# Calculated values of substitution energy and distance to the site's neighbours for mercury-doped crystals

For 10 mercury-doped crystals, the table gives the substitution energy and distance to the site's neighbours as we calculate them with PET-OMat-S, using UPET 0.3.1.

```
crystal    crystal structure                                                                defect  substitution energy (eV)  mean distance to neighbours (Å)
SiB3                    Imma                                            Hg-doped, cell of 64 atoms                      5.73                           2.2620
Sr3CdF8                Pm-3m                                            Hg-doped, cell of 48 atoms                      2.26                           2.4920
Al2AsP                  P3m1                                            Hg-doped, cell of 36 atoms                      1.95                           2.5918
GaCuSeS           I2_12_12_1                                            Hg-doped, cell of 32 atoms                      1.37                           2.5961
Ga5As4P                   Cm                                            Hg-doped, cell of 30 atoms                      1.35                           2.6198
ScSbTe2Se                  –                                     Hg-doped, sheet, cell of 35 atoms                      0.05                           2.6694
Cu3Au             Cu3Au type                                            Hg-doped, cell of 32 atoms                      0.78                           2.6980
Al6InSb7                 R3m                                            Hg-doped, cell of 56 atoms                      0.59                           2.7885
Al3Cu2                 P-3m1  Hg-doped, +1.6% biaxial strain in the (0001) plane, cell of 45 atoms                      0.54                           2.8344
Ti4AlGeC2              P-6m2  Hg-doped, −1.2% biaxial strain in the (0001) plane, cell of 32 atoms                      0.72                           2.9897
```

Of all entries, Hg-doped Ti4AlGeC2 shows the largest distance to the site's neighbours (2.9897 Å) and Hg-doped SiB3 the smallest distance to the site's neighbours (2.2620 Å). In most cases, a larger distance to the site's neighbours goes with a lower substitution energy. The tendency does not hold for Hg-doped Ti4AlGeC2 and Hg-doped ScSbTe2Se. Although Hg-doped Ti4AlGeC2 has the larger distance to the site's neighbours of the two, 2.9897 Å against 2.6694 Å, its substitution energy of 0.72 eV is higher than the 0.05 eV of Hg-doped ScSbTe2Se. The mean distance to the site's neighbours comes to 2.8011 Å for the 4 crystals that contain aluminium and to 2.5562 Å for the others.